Computed ionisation energy and band gap for films that contain gallium

The table lists ionisation energy and band gap for 9 films that contain gallium. All values were calculated with PBE in CP2K. The crystal structures used here were relaxed beforehand with PBEsol.

| crystal | crystal structure | film | ionisation energy (eV) | band gap (eV) |
|---|---|---|---|---|
| Ga2AsN(11-20) | R3m | 3.6 Å | 5.44 | 2.1 |
| GaInAs2(11-20) | R3m | 8.3 Å | 4.82 | 1.1 |
| Ga3As2P(100) | Imm2 | 3.9 Å | 5.35 | 1.7 |
| GaIn3As2P2(010) | Cm | 6.2 Å | 5.14 | 0.5 |
| GaAlSb2(11-20) | P3m1 | 8.7 Å | 4.89 | 1.0 |
| GaHO2(010) | Pnma | 7.4 Å | 6.71 | 2.6 |
| AlGaIn2O6(11-20) | R-3 | 5.3 Å | 6.41 | 1.6 |
| GaIn2P3(100) | Imm2 | 4.0 Å | 5.55 | 1.8 |
| GaN(10-10) | wurtzite | 13.8 Å | 5.68 | 1.7 |

At 2.6 eV, the band gap of GaHO2(010) is the largest here. The band gap of GaIn3As2P2(010), 0.5 eV, is the smallest. The ionisation energy and the band gap tend to go together. A higher ionisation energy usually comes with a larger band gap.

One exception is AlGaIn2O6(11-20) against Ga2AsN(11-20). AlGaIn2O6(11-20) has the higher ionisation energy (6.41 eV against 5.44 eV), but its band gap is smaller: 1.6 eV against 2.1 eV. GaIn3As2P2(010) and GaInAs2(11-20) likewise do not follow the tendency. With 5.14 eV, the ionisation energy of GaIn3As2P2(010) is higher than the 4.82 eV of GaInAs2(11-20). Its band gap of 0.5 eV is nonetheless smaller than 1.1 eV. The 4 crystals that contain indium have a mean band gap of 1.2 eV. The rest average 1.8 eV.